For 10 crystals of space group P-6m2 that contain nitrogen, the density and lattice parameter a given here were obtained from calculations with LDA, performed in the unnamed code. The mean atomic mass requires no calculation of the crystal, since it is fixed by the chemical formula.

| crystal | density (g/cm³) | mean atomic mass (u) | a (Å) |
|---|---|---|---|
| Ga2IN | 5.7 | 70 | 3.226 |
| Al2IN | 4.1 | 49 | 3.177 |
| AlBSbN | 4.5 | 43 | 3.439 |
| GaN | 5.5 | 42 | 3.174 |
| AlBAsN | 3.5 | 32 | 3.223 |
| B2AsN | 3.6 | 28 | 3.009 |
| AlBPN | 2.5 | 21 | 3.137 |
| AlB3N4 | 2.4 | 14 | 2.685 |
| AlB5N6 | 2.3 | 14 | 2.621 |
| BN | 2.4 | 12 | 2.489 |

- The values of the density span the interval between 2.3 g/cm³, found for AlB5N6, and 5.7 g/cm³, found for Ga2IN.
- In general, the mean atomic mass tends to be higher where the density is higher.
- A counterexample is provided by GaN and Al2IN. With a density of 5.5 g/cm³, GaN exceeds the 4.1 g/cm³ of Al2IN in this respect, yet its mean atomic mass is lower: 42 u, as opposed to 49 u for Al2IN.
- Although the atoms of Al2IN are heavier, it is the less dense of the two, because they occupy more space: a volume per atom of 19.9 Å³ against 12.7 Å³ for GaN. Since density equals the mean atomic mass divided by the volume per atom, this larger volume accounts for the result.
- The 7 crystals that contain boron have a mean density of 3.0 g/cm³, while the remaining crystals have a mean of 5.1 g/cm³.
- In the series AlBPN 2.5 g/cm³, AlBAsN 3.5 g/cm³, AlBSbN 4.5 g/cm³, a single element is replaced by the next one down its group of the periodic table, and the density rises at each step.

With LDA, computed volumes tend to fall slightly below the measured ones, which makes the densities slightly too high.